**Computed volume per atom and effective hole mass of crystals that contain phosphorus**

This table holds volume per atom and effective hole mass of 11 crystals that contain phosphorus. None of it is measured. I calculated everything with PBE+D3(BJ) in VASP.

| crystal | structure | volume per atom (Å³) | hole mass (mₑ) |
|---|---|---|---|
| SnPF | P3m1 | 20.26 | 0.3 |
| P2S3 | P-1 | 22.09 | 1.0 |
| NiPS3 | C2/m | 17.69 | 0.8 |
| GePN3 | Amm2 | 11.86 | 0.9 |
| SiGeP2 | P3m1 | 22.71 | 0.5 |
| Sb2AsPO8 | Pm | 14.28 | 0.8 |
| AlPSe2S2 | P-4 | 24.86 | 1.0 |
| Ba3Na3BiP2 | P-6 | 30.48 | 0.2 |
| As4P3Cl3 | Pc | 23.80 | 1.6 |
| Al4Ga2Sb3As2P | Pm | 25.33 | 0.2 |
| LiPO2 | P3m1 | 11.82 | 0.5 |

Sorting by effective hole mass gives no clear order in the volume per atom.